Below are the formation energy, mean nearest-neighbour distance and density of states near the Fermi level of 9 crystals of space group P-6m2 that contain fluorine. They were calculated with VASP, using PBE+D3(BJ).

| crystal | formation energy (eV/atom) | mean nearest-neighbour distance (Å) | DOS within 0.2 eV of the Fermi level (states/eV per atom) |
|---|---|---|---|
| VSbAs2F2 | -0.75 | 2.5091 | 0.368 |
| NbBi2SbF2 | -0.72 | 2.7737 | 0.433 |
| TaBi2SbF2 | -0.68 | 2.7966 | 0.370 |
| MoPF | -0.58 | 2.3786 | 0.777 |
| CdHgSbF | -0.55 | 2.7037 | 0.191 |
| CdHgBiF | -0.46 | 2.7830 | 0.233 |
| WMoP2F2 | -0.42 | 2.4039 | 0.971 |
| MoSbF | -0.39 | 2.5321 | 0.768 |
| WMoN2F2 | -0.20 | 2.1446 | 1.248 |

A larger mean nearest-neighbour distance generally went together with a lower density of states near the Fermi level. One exception was TaBi2SbF2: its mean nearest-neighbour distance was larger than that of CdHgSbF (2.7966 Å against 2.7037 Å), yet its density of states near the Fermi level was higher (0.370 states/eV per atom against 0.191 states/eV per atom). The comparison of NbBi2SbF2 with VSbAs2F2 gave another exception. NbBi2SbF2 had the larger mean nearest-neighbour distance, at 2.7737 Å against 2.5091 Å, and yet its density of states near the Fermi level was higher, at 0.433 states/eV per atom against 0.368 states/eV per atom. At 1.248 states/eV per atom, WMoN2F2 showed the highest density of states near the Fermi level of the table. CdHgSbF showed the lowest density of states near the Fermi level, at 0.191 states/eV per atom.